Crystals of space group Imma: minimum direct gaps

This table gives calculated values of minimum direct gaps for 9 crystals of space group Imma. The calculations were done with PBE0@PBE in GPAW 26.7.0. These calculations start from crystal structures that had been relaxed with another method, namely PBE. The mean atomic mass is included for comparison. It follows from the formula rather than from the calculations.

| crystal | mean atomic mass (u) | minimum direct gap (eV) |
|---|---|---|
| SrPbO3 | 69 | 1.554 |
| HfSnS4 | 71 | 1.694 |
| Ge2SnN4 | 46 | 2.242 |
| CaBi2O4 | 75 | 3.314 |
| Zr2SnN4 | 51 | 3.359 |
| SrZrO3 | 45 | 6.287 |
| LaAlO3 | 43 | 6.372 |
| SrHfO3 | 63 | 6.589 |
| MgAl2O4 | 20 | 7.059 |

As a rule, crystals with a larger minimum direct gap have a lower mean atomic mass, though there are exceptions. Not every pair follows this. The mean atomic mass of CaBi2O4 (75 u) is higher than that of SrPbO3 (69 u), even though CaBi2O4 has a larger minimum direct gap, 3.314 eV against 1.554 eV.

Among the crystals in the table, 6 contain oxygen. Their mean minimum direct gap is 5.196 eV, whereas the mean for the others is 2.432 eV. CaBi2O4 and Zr2SnN4 have nearly the same minimum direct gap (3.314 eV and 3.359 eV), but their mean atomic mass differs clearly: 75 u against 51 u. The largest minimum direct gap in this table is that of MgAl2O4, 7.059 eV, while the smallest is that of SrPbO3, 1.554 eV.